Table of mean nearest-neighbour distances, crystals that contain bismuth

The table lists the mean nearest-neighbour distances of 10 crystals that contain bismuth, calculated with MACE-MPA-0 in MACE. The column of mean atomic mass comes from the chemical formula alone.

| crystal | structure | mean atomic mass (u) | mean nearest-neighbour distance (Å) |
|---|---|---|---|
| ScAlBi2O6 | R3 | 59 | 2.035 |
| LaGa2BiO6 | R32 | 58 | 2.083 |
| KTi2BiO6 | P4/mmm | 44 | 2.113 |
| KZn4BiO3 | P-6m2 | 62 | 2.168 |
| KLaTaBiO6 | P4mm | 66 | 2.192 |
| Sr2RuBiO6 | Fm-3m | 58 | 2.207 |
| Al3B3Bi2SbAs3 | Cm | 73 | 2.254 |
| LuBi2BrO4 | P4/mmm | 92 | 2.413 |
| Y4BiAsO4 | C2/m | 70 | 2.461 |
| GaBi5 | P-62m | 186 | 3.378 |

Where the mean atomic mass is higher, the mean nearest-neighbour distance is usually larger too. ScAlBi2O6 runs against this: its mean atomic mass is higher than that of KTi2BiO6 (59 u against 44 u), yet its mean nearest-neighbour distance is smaller (2.035 Å against 2.113 Å).